Crystals that contain aluminium compared by volume per atom and density

We calculate the volume per atom and density of 8 crystals that contain aluminium. We use PET-MAD-S 1.6 and run the calculations in UPET. The table below shows the results. The formula fixes the mean atomic mass. The calculations do not produce it.

```
crystal      structure  volume per atom (Å³)  mean atomic mass (u)  density (g/cm³)
TiAl2N3           Cmcm                 10.30                 23.98            3.865
Al2Ga2Cu7        P-6m2                 13.06                 58.02            7.374
Al3PN2            P3m1                 13.17                 23.32            2.940
Al2InPN2          P3m1                 15.12                 37.96            4.170
ZnAl         CsCl type                 15.49                 46.18            4.950
AlW2Mo3             Pm                 15.68                113.75           12.049
Al2Ga5InAs8         Cm                 23.54                 69.80            4.923
AlSb          wurtzite                 29.54                 74.37            4.180
```

AlSb has the largest volume per atom in the table, at 29.54 Å³. TiAl2N3 has the smallest, at 10.30 Å³. Crystals with a higher mean atomic mass mostly have a larger volume per atom as well. An exception is Al2Ga2Cu7 against Al2InPN2. Its mean atomic mass is higher (58.02 u against 37.96 u), yet its volume per atom is smaller (13.06 Å³ against 15.12 Å³). The mean volume per atom is 12.86 Å³ for the 3 crystals that contain nitrogen and 19.46 Å³ for all others.